## Crystals of space group Fm-3m that contain oxygen: elastic constant C11, elastic constant C44 and lattice parameter a

We calculated the elastic constant C11, elastic constant C44 and lattice parameter a of 8 crystals of space group Fm-3m that contain oxygen. The method was MACE-MPA-0, and the runs were done in MACE.

| crystal | C11 (GPa) | C44 (GPa) | a (Å) |
|---|---|---|---|
| SrCaHf2O6 | 341.54 | 76 | 8.243 |
| LaYSc2O6 | 341.02 | 71 | 8.091 |
| BaSrRu2O6 | 230.14 | 71 | 8.046 |
| Sr2ScRuO6 | 277.95 | 65 | 8.072 |
| SrRu2PbO6 | 217.00 | 58 | 7.997 |
| Ca2TiTaO6 | 342.38 | 55 | 7.923 |
| HfTaPb2O6 | 276.47 | 47 | 8.251 |
| ZrNbPb2O6 | 264.79 | 29 | 8.308 |

ZrNbPb2O6 has the largest lattice parameter a here, 8.308 Å. Ca2TiTaO6 has the smallest, 7.923 Å. Does the lattice parameter a follow the elastic constant C44? In this table, not in any clear way. Look at the 3 crystals that contain ruthenium. On average their lattice parameter a is 8.038 Å. For the rest it is 8.163 Å.